The table lists the Fermi velocity, mean nearest-neighbour distance, density of states near the Fermi level and density of 15 crystals that contain molybdenum, all calculated with rSCAN in GPAW 26.7.0.

| crystal | mean Fermi velocity (×10⁵ m/s) | mean nearest-neighbour distance (Å) | DOS within 0.2 eV of the Fermi level (states/eV per atom) | density (g/cm³) |
|---|---|---|---|---|
| NbMo (CsCl type) | 8.691 | 2.7838 | 0.56 | 9.442 |
| TaWMo2 (Heusler) | 7.321 | 2.7580 | 0.43 | 14.310 |
| NbWMo2 (Heusler) | 7.198 | 2.7571 | 0.45 | 12.059 |
| Al2WMo (C2/m) | 6.752 | 2.6884 | 0.49 | 9.146 |
| VMo (CsCl type) | 6.711 | 2.6472 | 0.67 | 8.540 |
| AlMoN2 (P-3m1) | 6.656 | 2.0538 | 0.27 | 6.852 |
| MoP (WC type) | 6.284 | 2.4526 | 0.38 | 7.315 |
| RuMo (R-3m) | 5.823 | 2.7406 | 0.98 | 11.236 |
| VMoN2 (P-3m1) | 4.935 | 2.0893 | 0.47 | 7.844 |
| TiMo (Cmmm) | 4.681 | 2.6540 | 1.10 | 7.573 |
| CrMoN2 (P-3m1) | 4.579 | 2.0604 | 0.64 | 8.139 |
| RuWMo2 (Heusler) | 3.872 | 2.7073 | 1.25 | 12.958 |
| TiAlWMo (P4mm) | 3.071 | 2.7161 | 0.51 | 9.382 |
| Cu2Mo (P6/mmm) | 3.016 | 2.4542 | 0.87 | 9.645 |
| NiMoSi (half-Heusler) | 1.749 | 2.4135 | 0.44 | 7.009 |

The highest density belongs to TaWMo2 (14.310 g/cm³) and the lowest to AlMoN2 (6.852 g/cm³). The density and the mean nearest-neighbour distance broadly go together: crystals whose density is higher mostly have a larger mean nearest-neighbour distance. An exception is RuWMo2: its density is higher than that of NbMo (12.958 g/cm³ against 9.442 g/cm³), yet its mean nearest-neighbour distance is smaller (2.7073 Å against 2.7838 Å). Another exception is found for CrMoN2 and MoP. The density of CrMoN2 (8.139 g/cm³) is higher than that of MoP (7.315 g/cm³), whereas the mean nearest-neighbour distance of CrMoN2, at 2.0604 Å, is smaller than the 2.4526 Å obtained for MoP.